Worked example: volume per atom, Poisson's ratio, bulk modulus and transverse speed of sound of crystals that contain nitrogen

This table gives calculated values of volume per atom, Poisson's ratio, bulk modulus and transverse speed of sound for 15 crystals that contain nitrogen. The calculations were done with MACE-MPA-0 in MACE 0.3.16.

```
crystal,volume per atom (Å³),Poisson's ratio,bulk modulus (GPa),transverse speed of sound (km/s)
HgSiSbN (P3m1),21.9,0.415,63.70,1.29
Ta3NbN4 (P3m1),12.7,0.425,226.77,1.78
Ti3W3C2N4 (P3m1),10.0,0.367,276.36,2.74
La4As3N (Pm-3m),27.3,0.229,68.43,2.74
Al2In4PN5 (P3m1),15.7,0.318,112.57,2.94
TaV6N7 (R-3),8.9,0.360,222.29,2.97
TiMoN (I-4m2),12.2,0.319,200.54,3.39
YAl2GaN4 (Cm),12.8,0.334,149.36,3.57
TiNb2CN2 (I4/mmm),10.7,0.349,285.03,3.67
Zr2Hf2CN3 (P3m1),12.2,0.262,249.00,3.75
TaMo2N3 (P-62m),10.3,0.316,404.77,3.91
Hf3TiCN3 (I4mm),11.3,0.242,287.42,3.92
Y2ScIn2N5 (Immm),13.4,0.234,157.50,3.97
SrAsNO2 (P4/mmm),11.9,0.204,141.16,4.22
Ti7CrCN3 (C2),12.6,0.260,161.70,4.37
```

Of the crystals in the table, Ta3NbN4 has the highest Poisson's ratio, at 0.425, and SrAsNO2 has the lowest, at 0.204. As a rule, crystals with a higher Poisson's ratio have a lower transverse speed of sound, though there are exceptions. Compared with La4As3N, TiNb2CN2 has the higher Poisson's ratio (0.349 against 0.229), yet its transverse speed of sound of 3.67 km/s is higher than the 2.74 km/s of La4As3N. Averaged over the 3 crystals that contain tantalum, the Poisson's ratio is 0.367, compared with 0.294 for the remaining crystals.